## Formation energy and mean nearest-neighbour distance for a set of crystals of three elements

The table below lists the formation energy and mean nearest-neighbour distance of 13 crystals of three elements, all calculated with PBEsol in VASP.

| crystal | structure | formation energy (eV/atom) | mean nearest-neighbour distance (Å) |
|---|---|---|---|
| Si3Ge4C3 | R3m | 0.90 | 2.068 |
| Ga6CoCu | P-6m2 | −0.04 | 2.504 |
| MgHg3Te4 | Pm | −0.30 | 2.806 |
| Fe2GeP | P-6m2 | −0.30 | 2.280 |
| Ti2GaRh | Pmmm | −0.61 | 2.705 |
| K4PI | R-3m | −0.67 | 3.241 |
| K5AgSe3 | P-62m | −0.83 | 2.956 |
| LiNO2 | Imm2 | −0.99 | 1.502 |
| Zr2Hf5C7 | I4/mmm | −1.00 | 2.303 |
| LuPt2Si2 | I4/mmm | −1.01 | 2.508 |
| Y3ScSb4 | Pm-3m | −1.12 | 3.026 |
| Na2ZrSe3 | P-1 | −1.24 | 2.669 |
| Hf4TiO10 | C2/m | −3.46 | 2.122 |

Comparing the formation energy with the mean nearest-neighbour distance row by row, no consistent pattern shows up. LiNO2 and Zr2Hf5C7 have nearly the same formation energy (−0.99 eV/atom and −1.00 eV/atom), yet their mean nearest-neighbour distance differs clearly, at 1.502 Å and 2.303 Å.